## Bulk modulus, transverse speed of sound, Poisson's ratio and shear modulus of crystals that contain tantalum

We calculated the bulk modulus, transverse speed of sound, Poisson's ratio and shear modulus of 13 crystals that contain tantalum with MACE-MPA-0, using MACE. The results are listed below.

| crystal | structure | bulk modulus (GPa) | transverse speed of sound (km/s) | Poisson's ratio | shear modulus (GPa) |
|---|---|---|---|---|---|
| Ta2V2WC5 | R-3m | 345.6 | 3.83 | 0.289 | 169.25 |
| TaCr2CN2 | Amm2 | 260.1 | 3.74 | 0.276 | 137.21 |
| Ta2CrC3 | Immm | 308.3 | 3.53 | 0.291 | 149.72 |
| CaTa2O6 | P4_2/mnm | 173.2 | 3.37 | 0.299 | 80.58 |
| La2TaN3O | Immm | 176.1 | 3.19 | 0.295 | 83.49 |
| YTaSiGe | Pmc2_1 | 136.2 | 2.95 | 0.274 | 72.34 |
| BaCaTa2O6 | Fm-3m | 177.2 | 2.95 | 0.330 | 67.83 |
| Ta3Nb2VN6 | P3 | 259.5 | 2.75 | 0.357 | 82.07 |
| LaLuTa2O8 | C2 | 143.5 | 2.66 | 0.315 | 60.61 |
| HfTaO4 | P2_1/c | 216.1 | 2.57 | 0.368 | 62.72 |
| TaSeN | P2_1/c | 124.0 | 2.45 | 0.288 | 61.23 |
| Ta4Co2WMo | P4/mmm | 246.9 | 2.43 | 0.341 | 87.68 |
| Ta2S5 | C2/m | 31.8 | 1.87 | 0.306 | 14.16 |

The shear modulus ranges from 14.16 GPa for Ta2S5 to 169.25 GPa for Ta2V2WC5. The bulk modulus and the shear modulus tend to rise together: a higher bulk modulus usually comes with a higher shear modulus. HfTaO4 and CaTa2O6 go against this tendency. HfTaO4 has the higher bulk modulus (216.1 GPa against 173.2 GPa), yet its shear modulus is lower: 62.72 GPa against 80.58 GPa.